A table of crystals of space group P2 with their formation energy, density and volume per atom

Below are 14 crystals of space group P2. Their formation energy, density and volume per atom come from PBEsol calculations carried out in VASP. The mean atomic mass was obtained from the chemical formula rather than from the calculations.

| crystal | mean atomic mass (u) | formation energy (eV/atom) | density (g/cm³) | volume per atom (Å³) |
|---|---|---|---|---|
| GeSn3Pb4 | 157.19 | 0.209 | 7.193 | 36.29 |
| NiAuSn6Bi2 | 138.59 | -0.103 | 9.373 | 24.55 |
| ZnAgAuGeTe4 | 119.16 | -0.104 | 6.718 | 29.45 |
| Cd2TeSe | 107.85 | -0.377 | 6.537 | 27.40 |
| Zn2Cd2TeSe2S | 84.15 | -0.545 | 5.440 | 25.69 |
| InCu9Sn2 | 77.01 | 0.045 | 9.196 | 13.91 |
| Ca2AgAu3Si2S8 | 68.22 | -0.781 | 5.186 | 21.84 |
| WMoSi4 | 65.36 | -0.480 | 8.171 | 13.28 |
| TaNbMoSi6 | 59.81 | -0.595 | 7.103 | 13.98 |
| LaTiTaNbO8 | 49.05 | -3.025 | 6.564 | 12.41 |
| HfSiSnO6 | 46.81 | -2.496 | 3.889 | 19.99 |
| HfTi2NbO8 | 41.26 | -3.141 | 5.534 | 12.38 |
| Ti2Al5Ni | 36.17 | -0.241 | 3.993 | 15.04 |
| NbSiO4 | 30.83 | -2.513 | 2.883 | 17.76 |

Among these crystals, HfTi2NbO8 has the smallest volume per atom, 12.38 Å³, while that of GeSn3Pb4 is largest, 36.29 Å³. A higher mean atomic mass tends to go with a larger volume per atom in this table. InCu9Sn2 and HfSiSnO6 go against this tendency: InCu9Sn2 has the higher mean atomic mass (77.01 u against 46.81 u), yet its volume per atom, 13.91 Å³, is smaller than that of HfSiSnO6, 19.99 Å³. Averaged over the 3 crystals that contain tellurium, the volume per atom is 27.51 Å³. For the remaining crystals the mean is 18.31 Å³.